**Table of gap between filled and empty levels and defect formation energy for point defects in crystals that contain tin**

For 11 point defects in crystals that contain tin, the gap between filled and empty levels and defect formation energy were computed with r2SCAN using GPAW, and the results are given in the table.

| crystal | crystal structure | defect | gap between filled and empty levels (eV) | defect formation energy (eV) |
|---|---|---|---|---|
| ZrTiPt2Sn2 | R3m | Sn vacancy (4-fold site), cell of 23 atoms | 0.00 | 4.2 |
| SiGe4SnN8 | C2/m | N vacancy (next to 3 Ge and 1 Si), cell of 27 atoms | 0.00 | 3.0 |
| Si5Sn | P2_1/m | Si vacancy (site 1 of 5), cell of 23 atoms | 0.00 | 2.7 |
| HfSiGeSnO8 | I-4m2 | H interstitial, cell of 25 atoms | 0.00 | 1.8 |
| SnPb2Se3 | P-3m1 | Sn vacancy, cell of 23 atoms | 0.00 | 1.4 |
| Si5GeSn2 | Amm2 | Sn-on-Ge antisite, cell of 32 atoms | 0.18 | 0.5 |
| SiSn | Imm2 | Si-on-Sn antisite (site 2 of 3), cell of 30 atoms | 0.00 | 0.3 |
| SnTe | rock salt | Li interstitial, cell of 33 atoms | 0.00 | −0.2 |
| Si2GeSn | P-4m2 | Si-on-Sn antisite, cell of 32 atoms | 0.43 | −0.3 |
| GeSn2Te2Se | P3m1 | O interstitial, cell of 25 atoms | 0.04 | −0.8 |
| HfSnS4 | Imma | Hf-on-Sn antisite, cell of 24 atoms | 0.52 | −4.1 |

In most cases, a crystal with a higher defect formation energy than another has the smaller gap between filled and empty levels of the two. Against this tendency, the gap between filled and empty levels of the Sn-on-Ge antisite in Si5GeSn2 is larger than that of the Li interstitial in SnTe, 0.18 eV as opposed to 0.00 eV, even though the Sn-on-Ge antisite in Si5GeSn2 has the higher defect formation energy of the two (0.5 eV as opposed to −0.2 eV). The highest defect formation energy belongs to the Sn vacancy in ZrTiPt2Sn2 (4.2 eV), the lowest to the Hf-on-Sn antisite in HfSnS4 (−4.1 eV).